Each row is one of 9 point defects in crystals that contain gallium. The columns give the gap between filled and empty levels and maximum atomic spin moment. These are calculated values, obtained with RPBE in GPAW 26.7.0. Before these calculations, all structures had been relaxed with PBE.

| crystal | crystal structure | defect | gap between filled and empty levels (eV) | max. spin moment of an atom (μB) |
|---|---|---|---|---|
| MgScGaO4 | R3m | Mg-on-Ga antisite, cell of 28 atoms | 0.00 | 0.164 |
| GaAlN2 | P3m1 | 5.56% C | 0.00 | 0.161 |
| GaInO3 | Cm | 16.7% N | 0.00 | 0.229 |
| Al6GaAs7 | R3m | As vacancy (site 6 of 7), cell of 41 atoms | 0.00 | 0.078 |
| GaIn4P5 | R3m | In vacancy (site 4 of 4), cell of 29 atoms | 0.00 | 0.106 |
| Al2Ga2GeO8 | Cm | Al vacancy (6-fold site), cell of 25 atoms | 0.08 | 0.413 |
| GaBP2 | P-4m2 | Fe-doped, cell of 32 atoms | 0.15 | 1.013 |
| Sc2AlGaO6 | R3 | Sn-doped, cell of 40 atoms | 0.25 | 0.263 |
| GaInS3 | Cm | 25% Cd | 0.33 | 0.307 |

Among these crystals, the maximum atomic spin moment of Fe-doped GaBP2 is largest, at 1.013 μB. The maximum atomic spin moment of the As vacancy in Al6GaAs7 is smallest, at 0.078 μB. Crystals with a larger maximum atomic spin moment mostly have a larger gap between filled and empty levels as well. There are exceptions. The trend does not hold for the Al vacancy in Al2Ga2GeO8 and Sn-doped Sc2AlGaO6. Maximum atomic spin moment: 0.413 μB for the Al vacancy in Al2Ga2GeO8, 0.263 μB for Sn-doped Sc2AlGaO6. Gap between filled and empty levels: 0.08 eV for the Al vacancy in Al2Ga2GeO8, 0.25 eV for Sn-doped Sc2AlGaO6. So the Al vacancy in Al2Ga2GeO8 has the larger maximum atomic spin moment, but its gap between filled and empty levels is smaller.